### Calculated minimum direct gap, electron affinity and ionisation energy of films with (110) faces that contain antimony

Here we collect calculated values of the minimum direct gap, electron affinity and ionisation energy for 11 films with (110) faces that contain antimony. Every value comes from r2SCAN calculations run in VASP 6.6.1. The geometries used here come from an earlier relaxation with PBE.

| crystal | crystal structure | film | minimum direct gap (eV) | electron affinity (eV) | ionisation energy (eV) |
|---|---|---|---|---|---|
| B2SbP(110) | – | 8 Å, P at the surface | 0.48 | 4.70 | 5.006 |
| In2SbAs(110) | – | 9 Å, As at the surface | 0.80 | 4.18 | 4.973 |
| AlSb(110) | zinc blende | 6.6 Å | 0.66 | 4.91 | 5.122 |
| BSb(110) | – | 8 Å, Sb at the surface | 1.12 | 4.54 | 4.965 |
| InSb(110) | zinc blende | 18.8 Å | 0.51 | 4.21 | 4.722 |
| GaSb(110) | zinc blende | 13.2 Å | 0.81 | 4.09 | 4.704 |
| Ga2SbP(110) | – | 9 Å, P at the surface | 0.68 | 4.54 | 5.067 |
| Al3SbAs2(110) | – | 12 Å, Sb at the surface | 1.32 | 4.23 | 4.995 |
| In2SbP(110) | – | 9 Å, P at the surface | 0.66 | 4.41 | 5.077 |
| Ga5Sb2As3(110) | – | 10 Å, Sb at the surface | 0.92 | 4.08 | 4.684 |
| Ge6Sb2N4O3(110) | – | 9 Å, Sb at the surface | 1.17 | 4.52 | 5.040 |

- The ionisation energy and the electron affinity tend to rise together: a higher ionisation energy mostly goes with a larger electron affinity.
- Compare In2SbP(110) with B2SbP(110). The ionisation energy is 5.077 eV for In2SbP(110) and 5.006 eV for B2SbP(110), so In2SbP(110) has the higher ionisation energy, but its electron affinity is smaller: 4.41 eV against 4.70 eV.
- If we separate out the 3 crystals that contain gallium, their mean ionisation energy comes to 4.818 eV, compared with 4.987 eV for the rest.
- The highest ionisation energy in the table belongs to AlSb(110), at 5.122 eV, and the lowest to Ga5Sb2As3(110), at 4.684 eV.